The following table gives surface energy and mean nearest-neighbour distance for 12 films with (001) faces. Each value is a calculated one. The method is SevenNet-l3i5, and the program is SevenNet 0.13.0.

\begin{tabular}{lrrrr}
\hline
crystal & crystal structure & film & surface energy (J/m²) & mean nearest-neighbour distance (Å) \\
\hline
RhO2(001) & rutile & 4.7 Å & 1.6 & 1.8761 \\
Ta2O5(001) & C2/c & 13.4 Å & 1.4 & 1.8882 \\
RuO2(001) & rutile & 10.8 Å & 2.0 & 1.9274 \\
TaNO(001) & P2\_1/c & 7.7 Å & 1.4 & 1.9372 \\
Nb2CrCN2(001) & Immm & 18.4 Å & 1.9 & 2.0788 \\
HfN(001) & rock salt & 6.7 Å & 1.4 & 2.2209 \\
Hf3CN2(001) & Immm & 19.3 Å & 1.9 & 2.2399 \\
NiRuSi2(001) & P2\_1 & 9.1 Å & 1.5 & 2.3783 \\
HfSi(001) & Pnma & 5.2 Å & 2.1 & 2.5631 \\
FeTe2(001) & Pnnm & 3.9 Å & 0.5 & 2.5687 \\
MoGe2(001) & Pnma & 12.8 Å & 1.8 & 2.5824 \\
MgCuAs(001) & P4/nmm & 12.6 Å & 0.5 & 2.6303 \\
\hline
\end{tabular}

The mean nearest-neighbour distance ranges from 1.8761 Å for RhO2(001) to 2.6303 Å for MgCuAs(001). We find no clear link between the mean nearest-neighbour distance and the surface energy here. HfSi(001) and FeTe2(001) match closely in mean nearest-neighbour distance (2.5631 Å, 2.5687 Å). Yet the surface energy of HfSi(001) is 2.1 J/m², while that of FeTe2(001) is 0.5 J/m².